# Crystals that contain indium: calculated volume per atom and density

For 11 crystals that contain indium, the volume per atom and density were calculated with PBE using VASP and are given below.

```
crystal     structure  volume per atom (Å³)  density (g/cm³)
InTlAs2         P-4m2                 30.88             6.31
CaIn10Ag       P6/mmm                 29.63             6.05
Nb6AlIn          Pm-3                 18.18             7.98
In2Pt10TeC       Pmmm                 16.68            16.49
LiInO          P4/mmm                 13.84             5.51
YIn2N3          P-3m1                 13.60             7.34
TiIn3O6            R3                 12.82             6.33
AlInFe2Co4       R-3m                 12.46             8.15
Al2In3BN6        P31m                 12.30             5.55
LiInW2O8           P2                 12.06             7.08
Sc4Al2InN7       I4mm                 11.03             4.80
```

Of the crystals listed, InTlAs2 has the largest volume per atom (30.88 Å³) and Sc4Al2InN7 the smallest (11.03 Å³). In this table, the volume per atom and the density show no clear relation. The density equals the mean atomic mass divided by the volume per atom. With the mass in u and the volume in Å³, multiplying by 1.6605 gives g/cm³.